The following table reports calculated minimum optical phonon frequency, elastic constant C33 and Young's modulus for 17 crystals of space group P3m1. The calculations were made with PBEsol, and VASP was used throughout. The mean atomic mass is not a result of the calculations. It follows directly from the chemical formula.

```
crystal      mean atomic mass (u)  min. optical phonon at Γ (cm⁻¹)  C33 (GPa)  Young's modulus (GPa)
B3PN2                        15.2                           246.26      668.8                  454.7
B2PN                         16.7                           266.15      664.8                  444.6
Al2BP3                       26.3                            87.81      237.6                  139.0
ScAlP2                       33.5                            66.80      102.3                   41.7
ScAlInN3                     38.1                           131.93      439.1                  318.2
Mg2AsCl                      39.7                            73.11       90.4                   32.2
AlGa3P2N2                    40.8                            64.40      252.4                  152.5
Ga3P2N                       47.5                            69.97      215.8                  133.7
AlIn2N3                      49.8                            69.84      311.6                  168.6
Al2GaIn3P6                   54.5                            37.13      147.6                   98.5
CuAgBrCl                     71.7                            27.14       73.7                   19.0
CaMgTe2                      79.9                            26.96       43.6                   13.1
Al3Ga3Sb5As                  81.2                            30.43      116.0                   76.3
Cd3HgTe2S2                  107.1                            18.36       80.5                   38.2
Cd2HgTe2Se                  126.6                            22.36       70.5                   37.0
CdHg2Te2S                   133.5                            17.97       75.7                   37.3
AlIn2Bi3                    147.3                            15.97       66.4                   42.0
```

The values of elastic constant C33 lie between 43.6 GPa, found for CaMgTe2, and 668.8 GPa, found for B3PN2. A tendency is apparent: the Young's modulus is mostly higher in those crystals where the elastic constant C33 is higher. An exception is found in Mg2AsCl and AlIn2Bi3. The elastic constant C33 of Mg2AsCl is higher (90.4 GPa against 66.4 GPa), but its Young's modulus, at 32.2 GPa, is lower than that of AlIn2Bi3, at 42.0 GPa. The mean elastic constant C33 is 523.7 GPa for the 3 crystals that contain boron, as against 149.0 GPa for the rest of the table.